For 11 crystals of two elements, the effective electron mass and minimum direct gap were calculated with LAK in VASP and are given in the table. Structures relaxed beforehand with PBE were used. Values of the mean atomic mass derive from the formula rather than from the calculations.

| crystal | structure | electron mass (mₑ) | mean atomic mass (u) | minimum direct gap (eV) |
|---|---|---|---|---|
| MgTe | P6_3mc | 0.20 | 76 | 3.2 |
| MgO | P6_3mc | 0.36 | 20 | 4.3 |
| SiO2 | P6_3/mmc | 0.59 | 20 | 5.5 |
| SiO2 | C2 | 0.57 | 20 | 6.2 |
| ZrO2 | P4_2/nmc | 0.86 | 41 | 4.8 |
| Al2O3 | R-3c | 0.38 | 20 | 7.1 |
| Si3N4 | P6_3/m | 0.49 | 20 | 5.6 |
| SnO2 | rutile | 0.21 | 50 | 1.7 |
| MgSe | P6_3mc | 0.23 | 52 | 3.6 |
| Ge3N4 | P31c | 0.26 | 39 | 2.9 |
| Sn3N4 | P31c | 0.13 | 59 | 0.8 |

Where the minimum direct gap is larger, the effective electron mass is usually larger too. An exception is Al2O3: its minimum direct gap is larger than that of ZrO2 (7.1 eV against 4.8 eV), yet its effective electron mass is smaller (0.38 mₑ against 0.86 mₑ). The effective electron mass ranges from 0.13 mₑ for Sn3N4 to 0.86 mₑ for ZrO2.